Point defects in crystals that contain oxygen: maximum shift of a host atom, defect formation energy and outward shift of the neighbours

This table covers 8 point defects in crystals that contain oxygen. It shows maximum shift of a host atom, defect formation energy and outward shift of the neighbours. Each value is a PBE result from VASP.

```
crystal   crystal structure                                     defect  max. shift of a host atom (Å)  defect formation energy (eV)  mean outward shift of neighbours (Å)
TaFeO4               P2_1/c               Ta vacancy, cell of 35 atoms                           0.38                         10.86                                  0.19
TiGa2O5                C2/c               Ga vacancy, cell of 31 atoms                           0.37                          8.08                                  0.23
AlInCdO4                R3m  O vacancy (site 3 of 4), cell of 27 atoms                           0.28                          5.21                                  0.19
LuTaO4                 C2/c  O vacancy (4-fold site), cell of 23 atoms                           0.10                          5.92                                 -0.01
TaNbO5               P2_1/m        Ta-on-Nb antisite, cell of 28 atoms                           0.04                         -0.56                                  0.00
Ir3WO8                 Cmmm  O vacancy (site 1 of 3), cell of 23 atoms                           0.18                          3.29                                 -0.13
V2O5                   Pnma  V vacancy (5-fold site), cell of 27 atoms                           1.56                          3.85                                 -1.35
Mg4ZnO5                R-3m  O vacancy (site 2 of 3), cell of 39 atoms                           0.02                          6.65                                  0.02
```

There is a tendency here. Crystals with a higher defect formation energy mostly show a larger outward shift of the neighbours too. The V vacancy in V2O5 goes against this. Its defect formation energy is higher than that of the Ta-on-Nb antisite in TaNbO5, 3.85 eV against -0.56 eV. Yet its outward shift of the neighbours is smaller: -1.35 Å against 0.00 Å. Of all the crystals here, the Ga vacancy in TiGa2O5 has the largest outward shift of the neighbours. Its value is 0.23 Å. The smallest outward shift of the neighbours is that of the V vacancy in V2O5, -1.35 Å.

All defects here are neutral. Energies refer to atoms exchanged with the pure elements.